For 9 crystals of four elements, the table gives the density, formation energy, minimum direct gap and volume per atom as calculated with r2SCAN+rVV10. The calculations were run in the unnamed code.

| crystal | structure | density (g/cm³) | formation energy (eV/atom) | minimum direct gap (eV) | volume per atom (Å³) |
|---|---|---|---|---|---|
| Ge2Sb4Te7Se | Cm | 6.2 | -0.12 | 0.29 | 30.5 |
| Li2WPbO6 | P4/m | 7.0 | -1.79 | 0.76 | 11.9 |
| LaBiTe2O | P4/nmm | 7.1 | -1.74 | 0.79 | 29.0 |
| PtSnSe2S2 | C2/m | 6.4 | -0.48 | 1.19 | 23.3 |
| WMoSeS3 | Pm | 6.7 | -0.95 | 1.63 | 18.7 |
| AlInCu2O4 | P-3m1 | 5.9 | -1.74 | 1.83 | 11.6 |
| HfTiPb2O6 | Pmm2 | 9.1 | -2.70 | 2.73 | 13.4 |
| TaInPb2O6 | P4/mmm | 9.8 | -2.06 | 2.73 | 13.7 |
| Ba4SrZr5O15 | Cmmm | 6.1 | -3.66 | 3.90 | 14.6 |

The formation energy ranges from -3.66 eV/atom for Ba4SrZr5O15 to -0.12 eV/atom for Ge2Sb4Te7Se. On the whole, the minimum direct gap tends to be smaller where the formation energy is higher. Compare WMoSeS3 and Li2WPbO6: the formation energy is higher for WMoSeS3 (-0.95 eV/atom, against -1.79 eV/atom), but the minimum direct gap is larger (1.63 eV, against 0.76 eV). On average, the formation energy is -0.52 eV/atom for the 3 crystals that contain selenium and -2.28 eV/atom for the remaining ones. Whether every one of these crystals can be made is not something these calculations can tell us, and a few exist only on paper.